The table lists the elastic constant C13 and c-axis Drude plasma energy of 6 crystals of three elements, calculated with PBEsol in Quantum ESPRESSO.

| crystal | structure | C13 (GPa) | c-axis Drude plasma energy (eV) |
|---|---|---|---|
| TiMoN | P3m1 | 159.0 | 5.1 |
| TaW2N3 | P-6m2 | 265.2 | 5.4 |
| TiTaMo | I4mm | 136.4 | 4.0 |
| TiVN | P4/nmm | 143.2 | 3.7 |
| TaNbC | P3m1 | 139.5 | 3.2 |
| TiVAs | P4/nmm | 89.9 | 2.2 |

The c-axis Drude plasma energy mostly follows the elastic constant C13: crystals with a higher elastic constant C13 generally show a higher c-axis Drude plasma energy. An exception can be seen in TiVN and TiTaMo. With an elastic constant C13 of 143.2 GPa against 136.4 GPa, TiVN has the higher elastic constant C13, and still its c-axis Drude plasma energy is lower: 3.7 eV against 4.0 eV for TiTaMo. Averaged over the 3 crystals that contain nitrogen, the elastic constant C13 comes to 189.1 GPa, compared with 121.9 GPa for the rest.